## Computed minimum direct gaps for a set of crystals that contain germanium

Here we look at 10 crystals that contain germanium. Their minimum direct gaps, as listed below, are results of calculations with r2SCAN, performed in VASP 6.6.1. Before these calculations were made, the structures were relaxed with PBE. The mean atomic mass given in the table is not a result of the calculations. It follows directly from the chemical formula.

\begin{tabular}{lrrr}
\hline
crystal & structure & mean atomic mass (u) & minimum direct gap (eV) \\
\hline
SiGe & wurtzite & 50.4 & 0.7 \\
HfGeTe4 & Cmc2\_1 & 126.9 & 0.7 \\
Si4Ge & Imma & 37.0 & 0.7 \\
Si3Ge & C2/m & 39.2 & 1.1 \\
Zn2GeO3 & P3m1 & 41.9 & 1.3 \\
GeBi2Te2Se2 & Pmm2 & 129.1 & 0.2 \\
Ti3GeO8 & Cm & 28.7 & 3.3 \\
Si2GeSnO8 & C2 & 31.3 & 3.9 \\
SiGe6O8 & P6\_3mc & 39.5 & 3.1 \\
SiGe & P-6m2 & 50.4 & 0.5 \\
\hline
\end{tabular}

Of the crystals in the table, Si2GeSnO8 has the largest minimum direct gap, 3.9 eV, and GeBi2Te2Se2 has the smallest, 0.2 eV. There is a general tendency for the minimum direct gap to be smaller where the mean atomic mass is higher.

The tendency does not hold for every pair. Compare Zn2GeO3 and Si4Ge: Zn2GeO3 has the higher mean atomic mass (41.9 u against 37.0 u), while its minimum direct gap is larger (1.3 eV against 0.7 eV). Compare Si3Ge with SiGe6O8. With a mean atomic mass of 39.2 u and 39.5 u respectively, they are very close in this respect, whereas the minimum direct gap is 1.1 eV for Si3Ge and 3.1 eV for SiGe6O8. If we separate the 4 crystals that contain oxygen from the rest, we find an average minimum direct gap of 2.9 eV for this group and 0.7 eV for the remaining crystals.